Crystals of two elements: density and volume per atom

Calculated values of density and volume per atom for 7 crystals of two elements follow. Method: LDA. Program: VASP 6.6.1.

<table>
<tr><th>crystal</th><th>structure</th><th>density (g/cm³)</th><th>volume per atom (Å³)</th></tr>
<tr><td>ZrTe</td><td>WC type</td><td>7.9</td><td>23.0</td></tr>
<tr><td>GaTe</td><td>R3m</td><td>5.7</td><td>28.7</td></tr>
<tr><td>ZrO2</td><td>P4_2/nmc</td><td>6.3</td><td>10.8</td></tr>
<tr><td>WSe3</td><td>P-1</td><td>7.9</td><td>22.0</td></tr>
<tr><td>TaN</td><td>NiAs type</td><td>15.7</td><td>10.3</td></tr>
<tr><td>HfS2</td><td>Pa-3</td><td>6.8</td><td>19.6</td></tr>
<tr><td>CsRb4</td><td>C2/m</td><td>2.0</td><td>80.8</td></tr>
</table>

The highest density belongs to TaN, at 15.7 g/cm³. The lowest density belongs to CsRb4, at 2.0 g/cm³. Where the volume per atom is larger, the density is usually lower. ZrTe runs against this: its volume per atom is larger than that of ZrO2 (23.0 Å³ against 10.8 Å³), yet its density is higher (7.9 g/cm³ against 6.3 g/cm³). Mean atomic mass 109.4 u for ZrTe, 41.1 u for ZrO2. This difference accounts for the higher density of ZrTe, which has the larger volume per atom.

With LDA, expect slightly smaller volumes than measured and correspondingly slightly higher densities.